The table holds calculated formation energies of 14 crystals of four elements. Method: r2SCAN. Program: GPAW 26.7.0. The mean atomic mass comes from the formula, not from the calculations.

| crystal | structure | mean atomic mass (u) | formation energy (eV/atom) |
|---|---|---|---|
| GaInB2As4 | P4/mmm | 63.23 | 0.7697 |
| TaSi2Ge2C | Cm | 65.73 | 0.3210 |
| InBSbAs | Pm | 80.58 | 0.2306 |
| TaSi5Ge3C3 | Cm | 47.94 | 0.2156 |
| InAg3Au3Sn | P-6m2 | 143.51 | -0.0618 |
| TaWSi2Ge2 | P4mm | 94.37 | -0.1602 |
| Sn2Sb2Te4Se | Cm | 118.92 | -0.1739 |
| NaLiB2C2 | P-3m1 | 12.60 | -0.3028 |
| CoNi3Si2Ge2 | Pm | 54.56 | -0.3420 |
| BeAg2SnSe4 | I-42m | 82.42 | -0.4117 |
| Cd5HgTe3S3 | P3m1 | 103.47 | -0.5512 |
| YNi2B2C | I4/mmm | 39.99 | -0.5864 |
| Ti2Ta2AlRu5 | Amm2 | 99.00 | -0.7022 |
| KYSn2O6 | Amm2 | 46.14 | -2.3099 |

No clear link between the formation energy and the mean atomic mass appears here. The mean formation energy is 0.3128 eV/atom for the 3 crystals that contain indium. It is -0.4549 eV/atom for the rest.